This memo covers 11 films with (111) faces. For each one the table gives the density of states near the Fermi level, mean nearest-neighbour distance and surface energy, calculated with PBEsol in the unnamed code.

```
crystal     crystal structure    film  DOS within 0.2 eV of the Fermi level (states/eV per atom)  mean nearest-neighbour distance (Å)  surface energy (J/m²)
W(111)                    bcc   5.5 Å                                                      0.823                                2.536                  3.896
Ru(111)                   fcc  19.6 Å                                                      1.193                                2.628                  2.834
AlFe3(111)         Cu3Au type   8.3 Å                                                      1.010                                2.470                  2.356
Fe3Pt(111)         Cu3Au type   4.2 Å                                                      1.258                                2.561                  2.267
GdPt3(111)         Cu3Au type  11.8 Å                                                      0.885                                2.843                  1.761
CoSi2(111)           fluorite  15.3 Å                                                      0.466                                2.287                  1.689
NbCd3(111)         Cu3Au type   9.8 Å                                                      0.948                                2.857                  1.502
Th3Na(111)         Cu3Au type   8.6 Å                                                      1.873                                3.396                  0.986
ThTl3(111)         Cu3Au type   8.2 Å                                                      0.897                                3.248                  0.860
TiGa3(111)         Cu3Au type   6.8 Å                                                      0.551                                2.715                  0.798
Sn(111)                   fcc   8.4 Å                                                      0.585                                3.159                  0.406
```

I see a tendency for the mean nearest-neighbour distance to run against the surface energy: where the surface energy is higher, the mean nearest-neighbour distance is mostly smaller. Not every crystal fits. Compared with CoSi2(111), Ru(111) has a higher surface energy (2.834 J/m² versus 1.689 J/m²) but a larger mean nearest-neighbour distance (2.628 Å versus 2.287 Å). The same happens with NbCd3(111) and TiGa3(111). Although NbCd3(111) has the higher surface energy (1.502 J/m² versus 0.798 J/m²), its mean nearest-neighbour distance is larger: 2.857 Å against 2.715 Å for TiGa3(111). I find the highest surface energy for W(111), 3.896 J/m², and the lowest surface energy for Sn(111), 0.406 J/m².